**Calculated surface energy and mean nearest-neighbour distance for films with (010) faces**

The table below lists surface energy and mean nearest-neighbour distance for 18 films with (010) faces, calculated with PET-MAD-S 1.6 in UPET.

| crystal | crystal structure | film | surface energy (J/m²) | mean nearest-neighbour distance (Å) |
|---|---|---|---|---|
| GaIn2Sb2As(010) | Imm2 | 5.7 Å | 0.28 | 2.791 |
| BiSeI(010) | Pnma | 8.5 Å | 0.26 | 2.772 |
| WMo(010) | Cmmm | 9.0 Å | 3.25 | 2.655 |
| Mg2Cd3Te3Se2(010) | Cm | 6.7 Å | 0.39 | 2.637 |
| WSiGe(010) | Cmmm | 4.0 Å | 1.65 | 2.554 |
| Hg3SeS2(010) | Cm | 19.0 Å | 0.20 | 2.553 |
| Al2CuRh(010) | C2/m | 7.1 Å | 1.81 | 2.505 |
| TaNbSe3(010) | P2_1/m | 6.9 Å | 0.82 | 2.496 |
| TiSiGe(010) | P2_1/c | 9.8 Å | 1.78 | 2.480 |
| PdGe(010) | Pnma | 5.3 Å | 1.16 | 2.477 |
| Al2GaIn2As5(010) | Cm | 8.4 Å | 0.67 | 2.473 |
| GaIn2AsP2(010) | Cc | 18.5 Å | 0.66 | 2.439 |
| Pt2SiGe(010) | Pmc2_1 | 12.1 Å | 1.77 | 2.405 |
| NiPtGe2(010) | P2_1/m | 3.6 Å | 1.03 | 2.378 |
| Ga3In2P5(010) | Cm | 4.0 Å | 0.64 | 2.337 |
| ScInN2(010) | Pmmn | 6.9 Å | 1.13 | 2.248 |
| BaN2(010) | C2/c | 8.7 Å | 0.65 | 1.700 |
| Si2GeN4(010) | P2_1/m | 5.9 Å | 2.64 | 1.682 |

Values of surface energy range from 0.20 J/m² for Hg3SeS2(010) to 3.25 J/m² for WMo(010). Mean nearest-neighbour distance does not follow surface energy in any clear way across this table. The surface energy of Ga3In2P5(010) is 0.64 J/m², close to 0.65 J/m² for BaN2(010). Their mean nearest-neighbour distance values, 2.337 Å and 1.700 Å, are clearly apart. The 4 crystals that contain silicon have a mean surface energy of 1.96 J/m². The others average 0.93 J/m².